**Computed electron affinity and minimum direct gap of selected sheets that contain iodine**

The electron affinity and minimum direct gap given here for 11 sheets that contain iodine are calculated values (HSE06@PBE, GPAW). Atomic positions and cell parameters were taken from earlier relaxations with PBE+D3(BJ).

| crystal | form | electron affinity (eV) | minimum direct gap (eV) |
|---|---|---|---|
| LiIO4 | 2 layers | 5.645 | 4.01 |
| CaPb3I8 | 2 layers | 3.377 | 3.55 |
| CdI2 | parallel, I over I | 3.630 | 3.45 |
| CdGeI4 | 2 layers | 3.655 | 3.09 |
| MgHgI4 | single layer | 3.853 | 3.01 |
| BiIO | 3 layers | 4.529 | 2.67 |
| LiInI2Br2 | single layer | 4.761 | 2.65 |
| NbIBrO | single layer | 4.187 | 1.90 |
| InAgI4 | 2 layers | 4.824 | 1.63 |
| LiAuI4 | 2 layers | 5.305 | 1.35 |
| Cd2AsI | single layer | 3.606 | 1.00 |

The electron affinity ranges from 3.377 eV for CaPb3I8 to 5.645 eV for LiIO4. The electron affinity and the minimum direct gap show no systematic relation here. Averaged over the 3 crystals that contain lithium, the electron affinity is 5.237 eV, while the other crystals give a mean of 3.958 eV.